## Crystals of space group Pm-3m that contain gold: bulk modulus and lattice parameter a

For 6 crystals of space group Pm-3m that contain gold, we calculated the bulk modulus and lattice parameter a with MACE-MPA-0 in MACE 0.3.16, and the results are listed in the table.

\begin{tabular}{lrr}
\hline
crystal & bulk modulus (GPa) & a (Å) \\
\hline
Ti3AuC & 177 & 4.155 \\
Ni2AuSn & 144 & 6.195 \\
Zn8AgAu7 & 114 & 6.368 \\
Zn8Ag3Au5 & 106 & 6.362 \\
Zn8Ag7Au & 90 & 6.360 \\
K3AuO & 18 & 5.270 \\
\hline
\end{tabular}

For this set of crystals, lattice parameter a and bulk modulus appear to be unrelated. Averaged over the 3 crystals that contain zinc, the lattice parameter a is 6.363 Å, compared with 5.207 Å for the remaining ones.